## Computed defect formation energy, outward shift of the neighbours and maximum gap near the Fermi level of point defects in crystals that contain barium

Using VASP at the PBE level, we obtain the defect formation energy, outward shift of the neighbours and maximum gap near the Fermi level of 12 point defects in crystals that contain barium, listed in the table.

```
crystal         crystal structure                                                                  defect  defect formation energy (eV)  mean outward shift of neighbours (Å)  max. gap near the Fermi level (eV)
BaTiO3                        R3m  Ba vacancy, −1.6% biaxial strain in the (0001) plane, cell of 34 atoms                          8.34                                  0.03                               2.388
Ba3Na2SrLi2H12              P-4m2                                            Li vacancy, cell of 39 atoms                          3.62                                  0.08                               1.963
Ba3Hf2SnO9                  P-3m1                              Ba vacancy (site 2 of 2), cell of 29 atoms                          8.60                                  0.04                               3.812
BaZrO3           cubic perovskite                                     Zr-on-Ba antisite, cell of 40 atoms                          3.81                                 -0.03                               2.866
Ba2TaBiO6                    I4/m                                            Ba vacancy, cell of 29 atoms                          6.42                                  0.14                               2.014
Ba2ZrTiO6                   Fm-3m                                            Ba vacancy, cell of 29 atoms                          8.43                                  0.05                               2.231
Ba2ZnHgO4                  P4/mmm     Hg vacancy, +2% biaxial strain in the (001) plane, cell of 31 atoms                          1.52                                  0.45                               0.980
Ba2Ta2O7                     Imma                              Ba vacancy (4-fold site), cell of 43 atoms                          8.03                                  0.07                               3.007
Ba2ScTaO6                  P4/mmm                                     Sc-on-Ba antisite, cell of 30 atoms                          0.55                                 -0.06                               2.237
BaSi2                        Pnma                              Si vacancy (site 3 of 3), cell of 23 atoms                          0.56                                 -0.09                               0.307
BaSrMgWO6                   F-43m                                            Sr vacancy, cell of 39 atoms                          8.17                                  0.09                               2.913
BaSrH4                     P4/mmm                                     Sr-on-Ba antisite, cell of 24 atoms                         -0.14                                 -0.09                               0.776
```

Among the crystals, the Ba vacancy in Ba3Hf2SnO9 reaches the largest maximum gap near the Fermi level with 3.812 eV, while the Si vacancy in BaSi2 shows the smallest maximum gap near the Fermi level with 0.307 eV. In most cases a higher defect formation energy comes with a larger maximum gap near the Fermi level. A case that does not fit is the comparison of the Li vacancy in Ba3Na2SrLi2H12 (defect formation energy 3.62 eV, maximum gap near the Fermi level 1.963 eV) with the Sc-on-Ba antisite in Ba2ScTaO6 (defect formation energy 0.55 eV, maximum gap near the Fermi level 2.237 eV), where the higher defect formation energy is accompanied by a smaller maximum gap near the Fermi level. The Ba vacancy in Ba2ZrTiO6 and the Zr-on-Ba antisite in BaZrO3 also depart from the tendency. The Ba vacancy in Ba2ZrTiO6 has the higher defect formation energy of the two, at 8.43 eV against 3.81 eV, yet its maximum gap near the Fermi level of 2.231 eV is smaller than the 2.866 eV of the Zr-on-Ba antisite in BaZrO3. The 9 crystals that contain oxygen have a mean maximum gap near the Fermi level of 2.494 eV, and the others have one of 1.015 eV. The Sc-on-Ba antisite in Ba2ScTaO6 and the Si vacancy in BaSi2 have nearly the same defect formation energy (0.55 eV and 0.56 eV), but clearly different values of the maximum gap near the Fermi level (2.237 eV and 0.307 eV). The defects are neutral, and their energies refer to atoms exchanged with the pure elements.